**Calculated electron affinity, ionisation energy and minimum direct gap for a set of films that contain oxygen**

The following table presents the electron affinity, ionisation energy and minimum direct gap of 11 films that contain oxygen, as calculated with r2SCAN+rVV10 using VASP. Structural relaxation preceded these calculations and was performed with PBE.

```
crystal         crystal structure    film  electron affinity (eV)  ionisation energy (eV)  minimum direct gap (eV)
Sr2MgB2O6(100)               C2/m  12.0 Å                   0.784                     4.7                     3.90
Cu2O(111)                   Pn-3m  12.5 Å                   4.314                     4.9                     0.60
MgO(110)                rock salt   9.0 Å                   2.405                     4.9                     2.51
ZrO2(100)                P4_2/nmc   9.1 Å                   1.978                     5.3                     3.53
La2O3(0001)                 P-3m1  12.4 Å                   1.420                     5.8                     4.48
LiPbIO(010)                  C2/m   6.1 Å                   2.696                     5.9                     3.20
Sr2ZrHfO6(001)             P2_1/c   8.8 Å                   2.006                     6.0                     4.03
SnO2(001)                  rutile   4.9 Å                   5.752                     6.5                     1.06
AlNO4(100)                    I-4   6.9 Å                   4.576                     7.3                     2.69
GeSnO4(010)                  Cmmm  10.0 Å                   6.335                     7.5                     1.26
TiGe2O6(001)                   C2  17.6 Å                   4.066                     8.5                     4.46
```

Among the crystals in the table, La2O3(0001) has the largest minimum direct gap, at 4.48 eV, and Cu2O(111) has the smallest minimum direct gap, at 0.60 eV. The electron affinity and the minimum direct gap vary largely in opposite directions: a larger electron affinity usually coincides with a smaller minimum direct gap. TiGe2O6(001) and ZrO2(100) do not follow the tendency. The electron affinity is 4.066 eV for TiGe2O6(001) and 1.978 eV for ZrO2(100), so larger for TiGe2O6(001), while the minimum direct gap of TiGe2O6(001) (4.46 eV) is larger than that of ZrO2(100) (3.53 eV).